## Crystals of space group Cm: volume per atom and band gap

We calculate the volume per atom and band gap of 6 crystals of space group Cm with rev-vdW-DF2, running CP2K, and collect the results in this table. The formula alone fixes the mean atomic mass, so this column is not a calculated result.

| crystal | mean atomic mass (u) | volume per atom (Å³) | band gap (eV) |
|---|---|---|---|
| ScGe2SbTe5 | 105.55 | 30.983 | 0.28 |
| In6Se5S | 92.99 | 29.860 | 0.19 |
| Mo4Te7S | 109.09 | 25.493 | 0.45 |
| Si6GeSn2C3 | 42.88 | 17.801 | 0.00 |
| Ni7PtSi8 | 51.91 | 12.560 | 0.00 |
| Zr3W3C5 | 80.48 | 12.509 | 0.00 |

A larger band gap generally goes with a higher mean atomic mass in this table.